Table of defect formation energy and gap between filled and empty levels for point defects in crystals that contain oxygen

Here we look at 8 point defects in crystals that contain oxygen. Their defect formation energy and gap between filled and empty levels were calculated in CP2K with PBE, and the table below shows the results.

| crystal | crystal structure | defect | defect formation energy (eV) | gap between filled and empty levels (eV) |
|---|---|---|---|---|
| ZrHf3O8 | P-4m2 | Zr vacancy, cell of 47 atoms | 15.820 | 0.4 |
| BaZrO3 | cubic perovskite | Ba vacancy, cell of 39 atoms | 8.308 | 0.0 |
| AlGaIn2O6 | R3 | Ga-on-Al antisite, cell of 40 atoms | 2.966 | 1.9 |
| MgZnO2 | R-3m | Li interstitial, −1.6% biaxial strain in the (0001) plane, cell of 29 atoms | 2.928 | 0.0 |
| Ca2Pt3O8 | R-3m | Cu interstitial, cell of 27 atoms | 2.126 | 0.0 |
| HfO2 | P2_1/c | Li interstitial, cell of 25 atoms | 1.518 | 0.0 |
| TiSiO4 | Cmmm | Si-on-Ti antisite, −2% biaxial strain in the (001) plane, cell of 24 atoms | 1.440 | 1.2 |
| CrInH2O4 | Pm | Cr-on-In antisite, cell of 32 atoms | −1.236 | 1.2 |

The defect formation energy is highest for the Zr vacancy in ZrHf3O8, at 15.820 eV, and lowest for the Cr-on-In antisite in CrInH2O4, at −1.236 eV. Knowing the gap between filled and empty levels of a crystal here tells you little about its defect formation energy, since the two show no clear connection.